Densities of states near the Fermi level of crystals that contain nickel

This table lists the densities of states near the Fermi level of 17 crystals that contain nickel. The values were calculated with WC in Elk. The crystal structures had been relaxed with PBEsol before these calculations. Unlike the other values, the mean atomic mass is not a result of the calculations. It is taken from the formula.

| crystal | structure | DOS within 0.2 eV of the Fermi level (states/eV per atom) | mean atomic mass (u) |
|---|---|---|---|
| TiNi | CsCl type | 1.37 | 53.28 |
| NiW2 | fluorite | 1.22 | 142.12 |
| TiAlNi2 | Heusler | 0.85 | 48.06 |
| NiIrSi | half-Heusler | 0.81 | 93.00 |
| Ni3Sn | Cu3Au type | 0.69 | 73.70 |
| AlNiCuIr | P4mm | 0.66 | 85.36 |
| NiAu2Sn | P4/mmm | 0.65 | 142.84 |
| In2Ni | CdI2 type | 0.62 | 96.11 |
| NiPtSi | half-Heusler | 0.60 | 93.95 |
| NiSiAs | half-Heusler | 0.58 | 53.90 |
| Al6Ni2Ru | P-3m1 | 0.49 | 42.26 |
| NiTeSe | P3m1 | 0.48 | 88.42 |
| Cd4Ni | I4/mmm | 0.47 | 101.67 |
| NiPd2Sn | P4/mmm | 0.46 | 97.56 |
| NiAg2Sn | Pmmn | 0.41 | 98.29 |
| NiSe | P4_2/mmc | 0.39 | 68.83 |
| NiPd3Pt2Si3 | Pm | 0.21 | 94.71 |

Among these crystals, the density of states near the Fermi level is highest for TiNi, with 1.37 states/eV per atom. It is lowest for NiPd3Pt2Si3, with 0.21 states/eV per atom. I could not find a clear trend between the mean atomic mass and the density of states near the Fermi level in this table. The mean atomic mass of TiNi (53.28 u) is almost equal to that of NiSiAs (53.90 u). Yet the density of states near the Fermi level differs clearly, with 1.37 states/eV per atom for TiNi and 0.58 states/eV per atom for NiSiAs.